### Calculated ionisation energy, electron affinity and minimum direct gap for films with (110) faces

Below are the ionisation energy, electron affinity and minimum direct gap of 12 films with (110) faces. Every value was computed with HISS using the unnamed plane-wave code. For the structures, we used geometries relaxed with HSE06.

| crystal | crystal structure | film | ionisation energy (eV) | electron affinity (eV) | minimum direct gap (eV) |
|---|---|---|---|---|---|
| Ba3ZnN2O(110) | P4/mmm | 8.6 Å | 3.03 | 1.297 | 1.7 |
| ZrO2(110) | P2_1/c | 7.3 Å | 7.66 | 1.473 | 6.2 |
| Sr2ZnAsP(110) | Cmc2_1 | 16.3 Å | 3.10 | 1.632 | 1.5 |
| Sr2SnO4(110) | Cmce | 10.4 Å | 6.65 | 2.074 | 4.7 |
| ZnCN2(110) | I-42d | 15.5 Å | 7.38 | 2.293 | 5.5 |
| SrGeF6(110) | Fm-3m | 11.9 Å | 10.69 | 2.500 | 8.2 |
| In2GeTe(110) | I-42d | 9.0 Å | 5.10 | 3.639 | 1.5 |
| MgHgTe2(110) | I-42d | 11.4 Å | 6.07 | 3.680 | 2.4 |
| Ga2GeTe(110) | I-42d | 16.8 Å | 5.13 | 3.814 | 1.5 |
| Mg2V2O7(110) | C2/m | 10.1 Å | 9.36 | 3.982 | 5.4 |
| CuBSe2(110) | I-42d | 5.6 Å | 6.38 | 4.087 | 2.3 |
| ZnMoO4(110) | P2/c | 10.8 Å | 9.89 | 5.313 | 4.8 |

Of the crystals in the table, 3 contain tellurium. Their mean minimum direct gap is 1.8 eV, while that of the others is 4.5 eV. A higher ionisation energy tends to go with a larger minimum direct gap, although not in every case. Comparing In2GeTe(110) and Ba3ZnN2O(110) shows an exception. The ionisation energy is higher for In2GeTe(110) (5.10 eV) than for Ba3ZnN2O(110) (3.03 eV). The minimum direct gap, however, is smaller for In2GeTe(110) (1.5 eV) than for Ba3ZnN2O(110) (1.7 eV).